Calculations with MACE-MPA-0 in MACE 0.3.16 gave the distance to the site's neighbours and change in volume per atom for 17 point defects in crystals that contain tungsten, which are tabulated below.

```
crystal    crystal structure                      defect  mean distance to neighbours (Å)  change in volume (%)
WMo                CsCl type                    6.25% Pb                            2.841                  1.48
W3Mo                    Cmmm                    4.17% Zr                            2.777                  0.94
Al4NiCuW2             P4/mmm                    12.5% Nb                            2.764                  0.96
W3Mo2                   Fmmm                    4.76% Nb                            2.761                  0.39
WGe2                  I4/mmm  Al-doped, cell of 27 atoms                            2.741                 -0.20
ZrHfW4                 F-43m  Nb-doped, cell of 24 atoms                            2.731                  0.40
Al5CuWMo              P4/mmm  Pd-doped, cell of 32 atoms                            2.713                  1.32
W2Mo3Si3                Ibam  Bi-doped, cell of 32 atoms                            2.712                  2.85
WSi2                  I4/mmm  Ru-doped, cell of 27 atoms                            2.620                  0.31
Ta2WMoP4                  Cm                    8.33% As                            2.533                  0.90
WMo7N8                  Pmm2                     12.5% P                            2.348                  5.72
WP2                   Cmc2_1  Ge-doped, cell of 36 atoms                            2.283                  0.72
BaWO4                 I4_1/a   S-doped, cell of 24 atoms                            2.225                  4.88
ZrWC2                   R-3m   V-doped, cell of 28 atoms                            2.200                 -1.73
Zn6WTeN8                  Pm                     12.5% C                            2.039                  0.89
Ba2ZnWO6               Fm-3m  Mo-doped, cell of 40 atoms                            1.957                 -0.26
WMoO6                   P4mm                     8.33% N                            1.761                  2.56
```

The values gave no indication of a clear link between the distance to the site's neighbours and the change in volume per atom.